Computed values of effective electron mass and minimum direct gap, crystals of space group R3

The table below lists 9 crystals of space group R3 with their effective electron mass and minimum direct gap. All values were calculated with rSCAN in VASP 6.6.1. For the geometry, we used structures that had already been relaxed with PBEsol.

| crystal | electron mass (mₑ) | minimum direct gap (eV) |
|---|---|---|
| ScAl3O6 | 2.646 | 5.851 |
| La5YO9 | 1.191 | 4.413 |
| La5LuO9 | 1.229 | 4.397 |
| La5AlO9 | 3.211 | 4.375 |
| La5ScO9 | 1.087 | 4.344 |
| ScGa3O6 | 0.333 | 4.167 |
| ScAlGaInO6 | 0.361 | 3.765 |
| MgCdSn2O6 | 0.254 | 2.448 |
| HfZn2PbO6 | 0.322 | 1.981 |

The largest effective electron mass in the table belongs to La5AlO9, with 3.211 mₑ, and the smallest to MgCdSn2O6, with 0.254 mₑ. On the whole, a larger minimum direct gap tends to come with a larger effective electron mass. La5YO9 and La5AlO9 go against this tendency. With a minimum direct gap of 4.413 eV, La5YO9 is above La5AlO9 (4.375 eV), while the effective electron mass of La5YO9, 1.191 mₑ, is smaller than that of La5AlO9, 3.211 mₑ. Although La5YO9 and La5AlO9 are close in minimum direct gap, at 4.413 eV and 4.375 eV, their effective electron mass is quite different (1.191 mₑ and 3.211 mₑ).